Electron affinity, ionisation energy and band gap of films with (010) faces

The electron affinity, ionisation energy and band gap given here for 9 films with (010) faces are calculated values (PBE, GPAW). All crystal structures were relaxed beforehand with LDA.

```
crystal,crystal structure,film,electron affinity (eV),ionisation energy (eV),band gap (eV)
Si2N2O(010),Cmc2_1,11.0 Å,3.03,6.30,3.3
Ge2Sb2Se5(010),Cm,5.6 Å,3.46,4.35,0.9
Ta2O5(010),Cmmm,6.5 Å,3.56,5.56,2.0
Mg2CdHg2Te3S2(010),Cm,6.5 Å,3.74,5.48,1.7
Al2Ga3P5(010),Cm,3.8 Å,3.76,5.76,2.0
ZnCd2Te2Se(010),Imm2,10.9 Å,3.85,5.10,1.2
GaAl3As4(010),Cm,9.9 Å,3.89,5.36,1.5
ZnCdSb3I(010),Cc,15.0 Å,4.21,4.64,0.4
GaIn2AsP2(010),Imm2,6.1 Å,4.46,4.86,0.4
```

A larger electron affinity is mostly accompanied by a smaller band gap in this table. Compared with Ge2Sb2Se5(010), Al2Ga3P5(010) has a larger electron affinity (3.76 eV against 3.46 eV) and nevertheless a larger band gap (2.0 eV against 0.9 eV). A mean electron affinity of 4.04 eV is found for the 3 crystals that contain gallium, and one of 3.64 eV for the rest.